Here are 8 crystals that contain iron. The columns show density, volume per atom and net spin moment per atom. These are calculated values. The method is rev-vdW-DF2, and the program is VASP. The mean atomic mass comes straight from the chemical formula. It is not part of the calculations.

| crystal | structure | density (g/cm³) | volume per atom (Å³) | mean atomic mass (u) | net moment per atom (μB) |
|---|---|---|---|---|---|
| FeI3 | P6_3/mcm | 5.797 | 31.3 | 109.1 | 0.25 |
| FeTe2 | P6_3/mmc | 7.308 | 23.6 | 103.7 | 0.53 |
| FeCuCl4 | C2/m | 3.479 | 20.8 | 43.5 | 0.83 |
| FeSe | Cmme | 6.103 | 18.3 | 67.4 | 0.00 |
| FeCoP2S6 | C2 | 3.386 | 18.1 | 36.9 | 0.50 |
| TaFeS4 | P-6m2 | 5.704 | 17.7 | 60.8 | 0.23 |
| FeAs | Pnma | 8.152 | 13.3 | 65.4 | 0.00 |
| FeSbO3 | P4mm | 5.869 | 12.8 | 45.1 | 0.00 |

A larger volume per atom mostly goes with a larger net spin moment per atom. The link is not strict. Not every pair fits. FeI3 has the larger volume per atom, 31.3 Å³ compared with 20.8 Å³ for FeCuCl4. Its net spin moment per atom, 0.25 μB, is smaller than the 0.83 μB of FeCuCl4. FeSe and TaFeS4 likewise go against the tendency. The volume per atom of FeSe is 18.3 Å³, and that of TaFeS4 is 17.7 Å³. The larger volume per atom belongs to FeSe. Even so, FeSe has the smaller net spin moment per atom. Its value is 0.00 μB, compared with 0.23 μB for TaFeS4. A similar volume per atom does not mean a similar net spin moment per atom. FeSe has 18.3 Å³ and FeCoP2S6 has 18.1 Å³. Yet their net spin moment per atom values are 0.00 μB and 0.50 μB.